Comparison of density and volume per atom across crystals that contain aluminium

Calculations with PBE in VASP 6.6.1 were carried out for 15 crystals that contain aluminium, and the resulting density and volume per atom are tabulated below. The column of mean atomic masses was derived from the formulas, not from the calculations.

```
crystal   structure  mean atomic mass (u)  density (g/cm³)  volume per atom (Å³)
Al3S4I           Pm                  42.0              2.7                  26.1
Al2W2O       P4/mmm                  87.5              7.3                  19.8
Al3InSb4         Pm                  85.4              4.5                  31.7
AlRu2      I4_1/amd                  76.4              8.4                  15.2
Ta2AlF3       P-62m                  74.3              8.0                  15.5
Ti3Al4Ni      Im-3m                  38.8              4.2                  15.3
TiAl         P6/mmm                  37.4              3.4                  18.2
Al3SiSe4         Cm                  53.1              4.3                  20.5
Al2Cu         P-6m2                  39.2              4.4                  14.8
Al3Te3H       Pm-3m                  66.4              4.4                  25.2
AlSn4          Cmmm                 100.4              6.1                  27.5
Al3H             Pm                  20.5              2.2                  15.5
Al3CoNi2     P4/mmm                  42.9              6.0                  12.0
Al4FeCo3     P4/mmm                  42.6              6.1                  11.6
Al4Cu         F-43m                  34.3              2.8                  20.3
```

Crystals with a higher density are generally found to have a higher mean atomic mass as well, although the trend is not followed in every case. If AlRu2 is compared with AlSn4, the tendency is seen to be reversed. The density of AlRu2 (8.4 g/cm³) is higher than that of AlSn4 (6.1 g/cm³), whereas its mean atomic mass (76.4 u) is lower than that of AlSn4 (100.4 u). It may be asked why AlSn4 is less dense than AlRu2 despite its heavier atoms. The answer lies in the volume per atom, which is 27.5 Å³ for AlSn4 and 15.2 Å³ for AlRu2. Density being mass per volume, the larger volume decides the comparison. Likewise, the tendency is not followed by Al4FeCo3 and Al3Te3H. For Al4FeCo3, a density of 6.1 g/cm³ is found, against 4.4 g/cm³ for Al3Te3H, while the mean atomic mass of Al4FeCo3 (42.6 u) is lower than that of Al3Te3H (66.4 u). The atoms of Al3Te3H are heavier than those of Al4FeCo3, yet Al3Te3H has the lower density. The reason is that they take up more room (25.2 Å³ against 11.6 Å³), and density is the mean atomic mass divided by the volume per atom. Of the crystals listed, AlRu2 has the highest density (8.4 g/cm³), while Al3H has the lowest density (2.2 g/cm³). Although the density is almost equal for AlSn4 (6.1 g/cm³) and Al3CoNi2 (6.0 g/cm³), a clear difference in mean atomic mass is found, 100.4 u compared with 42.9 u.

With PBE, volumes are usually slightly overestimated, and the densities slightly underestimated.